## Computed substitution energy, change in volume per atom and density of states near the Fermi level for germanium-doped crystals

Using r2SCAN as implemented in VASP, we computed the substitution energy, change in volume per atom and density of states near the Fermi level of 17 germanium-doped crystals. The table below summarizes these values.

| crystal | crystal structure | defect | substitution energy (eV) | change in volume (%) | DOS within 0.4 eV of the Fermi level (states/eV per atom) |
|---|---|---|---|---|---|
| SrPd2As2 | I4/mmm | Ge-doped, cell of 25 atoms | 0.15 | 0.04 | 0.429 |
| La3Al11 | Immm | Ge-doped, cell of 28 atoms | 0.21 | 0.16 | 0.371 |
| LaIrSi3 | I4mm | Ge-doped, cell of 25 atoms | 0.14 | 0.67 | 0.287 |
| HfC | rock salt | Ge-doped, cell of 32 atoms | 3.54 | 3.32 | 0.132 |
| Al3Cu2 | P-3m1 | Ge-doped, cell of 30 atoms | 1.17 | 0.81 | 0.246 |
| InPt7 | Fm-3m | Ge-doped, cell of 32 atoms | 0.67 | −0.73 | 0.983 |
| NbMoAs2 | P-3m1 | Ge-doped, cell of 32 atoms | 0.51 | −0.06 | 0.450 |
| Al3Ni | Pmmm | Ge-doped, cell of 32 atoms | 0.60 | 0.30 | 0.363 |
| Mo3Si | Pm-3n | Ge-doped, cell of 32 atoms | 0.67 | 0.38 | 0.463 |
| Al2PN | R-3m | Ge-doped, cell of 28 atoms | 1.25 | 1.01 | 0.177 |
| MgNi2Sb | Heusler | Ge-doped, cell of 32 atoms | −0.12 | −1.49 | 0.438 |
| B3PN2 | P3m1 | Ge-doped, cell of 24 atoms | 2.39 | 0.67 | 0.061 |
| YC2 | I4/mmm | Ge-doped, cell of 24 atoms | 2.25 | 3.37 | 0.258 |
| ZrTiCN | R3m | Ge-doped, cell of 32 atoms | 3.66 | 3.67 | 0.342 |
| MgCuSi | P-62m | Ge-doped, cell of 27 atoms | −0.06 | 0.70 | 0.375 |
| NbSiAs | P4/nmm | Ge-doped, cell of 24 atoms | 0.44 | 0.61 | 0.226 |
| Nb2AsC | P6_3/mmc | Ge-doped, cell of 32 atoms | 0.59 | −0.10 | 0.331 |

There is a broad tendency for the change in volume per atom to be smaller in crystals whose density of states near the Fermi level is higher. An exception is Ge-doped ZrTiCN: its density of states near the Fermi level is higher than that of Ge-doped B3PN2 (0.342 states/eV per atom against 0.061 states/eV per atom), yet its change in volume per atom is larger (3.67 % against 0.67 %). Another case that runs against the trend involves Ge-doped Mo3Si and Ge-doped Nb2AsC. Although the density of states near the Fermi level of Ge-doped Mo3Si is higher (0.463 states/eV per atom versus 0.331 states/eV per atom), its change in volume per atom (0.38 %) is larger than that of Ge-doped Nb2AsC (−0.10 %). The mean density of states near the Fermi level is 0.193 states/eV per atom among the 3 crystals that contain nitrogen and 0.382 states/eV per atom among the rest.